# Computed density, mean nearest-neighbour distance and lattice parameter b of crystals of space group P2/m that contain sulfur

We computed density, mean nearest-neighbour distance and lattice parameter b with optB88-vdW in CP2K 2026.2 for 8 crystals of space group P2/m that contain sulfur, and the table gives the results.

| crystal | density (g/cm³) | mean nearest-neighbour distance (Å) | b (Å) |
|---|---|---|---|
| TaNb2ReS8 | 5.731 | 2.4598 | 3.33 |
| ZrMoS4 | 4.398 | 2.4750 | 3.43 |
| ZrWS4 | 5.539 | 2.4729 | 3.44 |
| GeSeS | 4.592 | 2.5140 | 3.57 |
| ZrHfS4 | 4.899 | 2.5551 | 3.66 |
| HfSnS4 | 5.100 | 2.5727 | 3.68 |
| SnSeS | 4.987 | 2.6842 | 3.84 |
| Sn4Te2SeS | 5.688 | 3.0763 | 4.43 |

Sorting the table by lattice parameter b does not bring the density into any clear order. The lattice parameter b hardly separates ZrMoS4 (3.43 Å) from ZrWS4 (3.44 Å), while the density does: 4.398 g/cm³ for ZrMoS4, 5.539 g/cm³ for ZrWS4.